Listed below are 8 crystals that contain mercury with their band gaps, as obtained from LDA calculations in ABINIT 10.8.3. Structures: relaxed with r2SCAN+D3(BJ) prior to the calculations reported here. Unlike the other quantities, the mean atomic mass requires no calculation beyond the formula.

```
crystal,mean atomic mass (u),band gap (eV)
HgI (zinc blende),163.7,0.00
HgI (CsCl type),163.7,0.00
HgI (I4/mmm),163.7,1.31
HgI (rock salt),163.7,0.00
HgI (wurtzite),163.7,0.00
HgBr (I4/mmm),140.2,1.71
HgCl (I4/mmm),118.0,2.19
HgF (I4/mmm),109.8,1.23
```

Down the group, the band gap neither rises nor falls throughout: HgF 1.23 eV, HgCl 2.19 eV, HgBr 1.71 eV, HgI (I4/mmm) 1.31 eV. A larger band gap mostly goes with a lower mean atomic mass in this set.

Against the trend, HgBr, although its band gap (1.71 eV) is larger than that of HgF (1.23 eV), has a mean atomic mass of 140.2 u, which is higher than the 109.8 u of HgF. Splitting the table into the 5 crystals that contain iodine and the rest gives a mean band gap of 0.26 eV for the first group and 1.71 eV for the second.